## A comparison of minimum direct gap and effective electron mass across crystals of four elements

This table collects calculated minimum direct gap and effective electron mass for 13 crystals of four elements. The calculations were carried out in SIESTA with LDA. Prior to the calculations reported here, each structure was relaxed with PBEsol. The mean atomic mass in the table is not a calculated result, as it follows directly from the chemical formula.

```
crystal	structure	minimum direct gap (eV)	mean atomic mass (u)	electron mass (mₑ)
CaLiAlF6	P-31c	7.571	20.89	0.570
Li3Al2GaO6	C2/m	5.314	20.04	0.542
Ca2ZrHfO6	P4/mmm	3.624	44.59	0.486
Hf2SiGeO8	P-4m2	2.978	48.81	0.612
KInP2S7	C2	1.928	40.03	1.353
ScGaCu2O4	P312	1.728	38.22	0.580
TaNbAg2O6	R3	1.662	58.56	0.573
BaSc2HfO6	P4/mmm	1.517	50.17	0.566
Zn2Pb3Se2S3	R3m	0.998	100.65	0.608
YSc2InN4	I-4m2	0.610	43.71	0.269
NaLiAs2Se4	Cm	0.589	61.96	0.103
Zr2HfSnSe8	I-4	0.584	92.62	0.536
Al2GaInSb4	Cm	0.354	90.69	0.031
```

On the whole, crystals with a higher mean atomic mass have a smaller minimum direct gap, although the pattern is not perfect. Ca2ZrHfO6 and ScGaCu2O4 are a case where the tendency fails, since Ca2ZrHfO6 has the higher mean atomic mass (44.59 u compared with 38.22 u) but a minimum direct gap that is larger (3.624 eV compared with 1.728 eV). Likewise, TaNbAg2O6 has a higher mean atomic mass than YSc2InN4 (58.56 u and 43.71 u respectively), but the minimum direct gap of TaNbAg2O6 is larger, with 1.662 eV against 0.610 eV. Of the crystals in the table, CaLiAlF6 has the largest minimum direct gap (7.571 eV) and Al2GaInSb4 has the smallest minimum direct gap (0.354 eV).